**Films that contain tellurium: electron affinity, ionisation energy, band gap and surface energy**

For 9 films that contain tellurium, the electron affinity, ionisation energy, band gap and surface energy were calculated with SIESTA at the PBE level and are given in the table.

| crystal | crystal structure | film | electron affinity (eV) | ionisation energy (eV) | band gap (eV) | surface energy (J/m²) |
|---|---|---|---|---|---|---|
| BiSb3Te4Se2(010) | Cm | 4.2 Å | 3.475 | 5.0 | 1.49 | 0.2 |
| Sn4PbTe4Se(110) | I4mm | 9.6 Å | 3.845 | 4.4 | 0.54 | 0.2 |
| Mg2Cd3Te4Se(010) | Cm | 9.2 Å | 3.631 | 5.6 | 1.96 | 0.3 |
| Ga2Te5(100) | I4/m | 7.9 Å | 3.961 | 5.1 | 1.17 | 0.2 |
| NaBiTe2(11-20) | R-3m | 4.5 Å | 3.135 | 4.7 | 1.53 | 0.2 |
| Cd6TeSe2S3(10-10) | P31m | 19.5 Å | 4.349 | 5.5 | 1.13 | 0.3 |
| Bi2Sb2Te3Se3(010) | Cm | 8.4 Å | 3.972 | 5.0 | 0.99 | 0.3 |
| InTe(100) | I4/mcm | 4.3 Å | 4.184 | 4.9 | 0.69 | 0.2 |
| PtTe2(10-10) | CdI2 type | 3.5 Å | 4.450 | 4.9 | 0.44 | 0.3 |

The electron affinity ranges from 3.135 eV for NaBiTe2(11-20) to 4.450 eV for PtTe2(10-10). There is a tendency for the band gap to be smaller in crystals whose electron affinity is larger. The trend is broken by Cd6TeSe2S3(10-10) and Sn4PbTe4Se(110). With 4.349 eV, Cd6TeSe2S3(10-10) has a larger electron affinity than Sn4PbTe4Se(110) with 3.845 eV, but the band gap of Cd6TeSe2S3(10-10) (1.13 eV) is larger than that of Sn4PbTe4Se(110) (0.54 eV). Separating the 3 crystals that contain bismuth from the others gives mean electron affinities of 3.527 eV and 4.070 eV, respectively.